Elemental crystals compared by volume per atom and density

Calculations with BLYP+D3(BJ), run in the unnamed code, supplied the volume per atom and density of the 9 elemental crystals collected in the table below.

```
crystal      volume per atom (Å³)  density (g/cm³)
Cs (I4/mmm)                 104.7              2.1
In (I4/mmm)                  27.0              7.1
Mg (hcp)                     20.6              2.0
Ga (Cmcm)                    18.8              6.1
Ag (fcc)                     16.9             10.6
Pt (bcc)                     15.6             20.8
Ir (hcp)                     14.4             22.1
Cu (I4/mmm)                  11.2              9.4
Ni (fcc)                     10.5              9.2
```

At one end of the range stands Cs, whose volume per atom of 104.7 Å³ is the largest here. At the other end is Ni, with 10.5 Å³. As a rule, crystals with a higher density here have a smaller volume per atom, though the pattern is not without exceptions. The trend does not always hold. Pt has a higher density than Ni (20.8 g/cm³ against 9.2 g/cm³), yet its volume per atom is larger: 15.6 Å³ compared with 10.5 Å³. Density is mean atomic mass divided by volume per atom, so a roomier crystal can still be the denser one if its atoms are heavy enough. That is what happens with Pt: its atoms average 195.08 u, while those of Ni average 58.69 u.